### Mean nearest-neighbour distance and density of states near the Fermi level of crystals of space group P-3m1

We worked through 14 crystals of space group P-3m1 in GPAW 26.7.0, computing the mean nearest-neighbour distance and density of states near the Fermi level of each with r2SCAN, and the results went into the table below.

\begin{tabular}{lrr}
\hline
crystal & mean nearest-neighbour distance (Å) & DOS within 0.2 eV of the Fermi level (states/eV per atom) \\
\hline
Cd3P2 & 2.679 & 0.11 \\
RuMo2Si6 & 2.463 & 0.52 \\
ZnPtGe2 & 2.560 & 0.41 \\
Al3NiRh2 & 2.536 & 0.60 \\
SrCd2Si2 & 2.774 & 0.61 \\
TiCrAlC & 2.185 & 0.42 \\
ZnGa2Pt & 2.560 & 0.41 \\
Cu2Pt3 & 2.505 & 1.33 \\
AlMoN2 & 2.058 & 0.28 \\
Al3Cu & 2.646 & 0.31 \\
ZnPtSn2 & 2.672 & 0.36 \\
TaCrAlC & 2.217 & 0.39 \\
IrRu3 & 2.642 & 0.81 \\
Si2C & 2.000 & 0.14 \\
\hline
\end{tabular}

Here density of states near the Fermi level did not follow mean nearest-neighbour distance in either direction in any clear way. Al3Cu and IrRu3 had nearly the same mean nearest-neighbour distance, 2.646 Å and 2.642 Å, but clearly different densities of states near the Fermi level, 0.31 states/eV per atom and 0.81 states/eV per atom.